For 8 films that contain silicon I ran r2SCAN calculations in the unnamed plane-wave code. The table gives the resulting work function and density of states near the Fermi level. The structures were relaxed beforehand with LDA.

```
crystal             crystal structure    film  work function (eV)  DOS within 0.2 eV of the Fermi level (states/eV per atom)
NiSiAs(110)              half-Heusler   3.9 Å                 4.9                                                        0.7
Si3Ge3Sn2C2(11-20)                R3m   5.6 Å                 4.8                                                        0.3
TiCoNiSi6(100)                   I4mm   7.2 Å                 4.8                                                        0.3
Pd2Si(10-10)                    P-62m  22.2 Å                 4.7                                                        0.2
NiPdSi2(010)                   P2_1/m   6.7 Å                 4.7                                                        0.4
Pt2SiGe(010)                   Pmc2_1  11.9 Å                 4.7                                                        0.4
SiGe2C(11-20)                     R3m   8.8 Å                 4.6                                                        0.3
WSiGe(010)                       Cmmm   4.0 Å                 4.5                                                        0.9
```

There is no obvious link between the density of states near the Fermi level and the work function in these data. WSiGe(010) has the highest density of states near the Fermi level in the table, 0.9 states/eV per atom. Pd2Si(10-10) has the lowest, 0.2 states/eV per atom.